The table summarizes LAK results from VASP 6.6.1 for the band gap and effective electron mass of 8 crystals of four elements. The structures used here come from a prior relaxation with PBE. Only the mean atomic mass is not computed here. It is fixed by the formula of each crystal.

```
crystal     structure  band gap (eV)  electron mass (mₑ)  mean atomic mass (u)
TiTaGaO6       P4_2nm           2.46               1.145                 43.84
LaLuAl2O6          R3           5.93               4.648                 46.38
BaHfAl2O6      P4/mmm           2.52               0.605                 46.58
ScTa2AlO8        Imm2           3.43               0.985                 46.82
CaZr2PbO6      P4/mmm           3.40               0.707                 52.57
Sr2HfSnO6        C2/m           4.90               0.404                 56.84
TaCd2BiO6         R-3           2.53               0.476                 71.07
Ag6BiSbSe6         R3           1.19               0.442                103.70
```

The effective electron mass does not follow the band gap in any clear way across this set. The largest band gap in the table belongs to LaLuAl2O6 (5.93 eV), and the smallest to Ag6BiSbSe6 (1.19 eV).

Calculations of this kind do not tell us whether all of these crystals can actually be made, and some of them exist only on paper.